Computed maximum zone-centre phonon frequency without LO shift and mean nearest-neighbour distance for a set of crystals that contain hafnium

The table below lists the maximum zone-centre phonon frequency without LO shift and mean nearest-neighbour distance of 19 crystals that contain hafnium, as calculated with r2SCAN in the unnamed code.

| crystal | structure | max. phonon at Γ, no LO shift (cm⁻¹) | mean nearest-neighbour distance (Å) |
|---|---|---|---|
| Hf2WC3 | I4/mmm | 693.69 | 2.220 |
| Hf3GeO8 | Immm | 822.80 | 1.974 |
| Hf2Cu | I4/mmm | 162.96 | 2.830 |
| HfVSiC | P4/mmm | 533.68 | 2.311 |
| MgHfTlAg | F-43m | 206.27 | 2.983 |
| HfPtRuSi2 | I-4m2 | 571.17 | 2.464 |
| ZrHfCO | P4/mmm | 537.46 | 2.293 |
| Hf3PbO8 | Immm | 769.75 | 2.092 |
| HfMo2 | cubic Laves | 334.11 | 2.823 |
| HfZnO3 | R-3 | 670.24 | 2.032 |
| HfSi4C5 | I-4 | 814.46 | 1.915 |
| HfTiPb2O6 | Pmm2 | 729.23 | 2.037 |
| HfTiGe2O8 | Immm | 840.59 | 1.922 |
| HfSnO4 | Pmma | 964.58 | 1.973 |
| HfGe5N8 | R-3m | 857.34 | 1.942 |
| Hf3GeO8 | P-43m | 760.86 | 1.954 |
| HfIn3N4 | Pm-3m | 479.12 | 2.337 |
| HfTaVC2 | R3m | 663.54 | 2.159 |
| HfSiO4 | P2 | 1094.89 | 1.708 |

Among all entries, HfSiO4 shows the highest maximum zone-centre phonon frequency without LO shift and Hf2Cu the lowest maximum zone-centre phonon frequency without LO shift, with values of 1094.89 cm⁻¹ and 162.96 cm⁻¹ respectively. As a broad tendency, the crystals with a larger mean nearest-neighbour distance are the ones with a lower maximum zone-centre phonon frequency without LO shift, though not in every case. Not every pair fits the tendency. The mean nearest-neighbour distance of HfSnO4 (1.973 Å) is larger than that of HfSi4C5 (1.915 Å), but the maximum zone-centre phonon frequency without LO shift of HfSnO4, 964.58 cm⁻¹, is higher than the 814.46 cm⁻¹ found for HfSi4C5. The comparison of Hf3GeO8 (Immm) with Hf3GeO8 (P-43m) gives another exception. Although the mean nearest-neighbour distance of Hf3GeO8 (Immm) is larger at 1.974 Å, against 1.954 Å for Hf3GeO8 (P-43m), its maximum zone-centre phonon frequency without LO shift of 822.80 cm⁻¹ is higher than the 760.86 cm⁻¹ found for Hf3GeO8 (P-43m). Averaged over the 9 crystals that contain oxygen, the maximum zone-centre phonon frequency without LO shift is 798.93 cm⁻¹. For the rest of the table the mean is 531.63 cm⁻¹.